This table collects calculated band gap and volume per atom for 10 crystals that contain strontium, obtained with r2SCAN as implemented in VASP.

```
crystal     structure  band gap (eV)  volume per atom (Å³)
RbSrCl3        P4/mbm          5.619                33.999
SrAl2GaSi       P-3m1          0.000                23.198
Sr2ZrHfP4        Imma          0.000                22.672
SrZrAl8          C2/m          0.000                20.124
SrCu5          P6/mmm          0.000                15.745
Ba2SrTi3O9       Amm2          2.451                12.635
Sr2TiSnO6      P4/mbm          2.409                12.624
SrNiWPbO6       F-43m          2.577                12.427
Sr2CoWO6         I4/m          0.259                12.409
BaSr2Ti3O9     P4/mmm          2.224                12.249
```

Between band gap and volume per atom, the table shows no evident trend. Averaged over the 5 crystals that contain oxygen, the volume per atom is 12.469 Å³, compared with 23.148 Å³ for the rest. The volume per atom ranges from 12.249 Å³ for BaSr2Ti3O9 to 33.999 Å³ for RbSrCl3.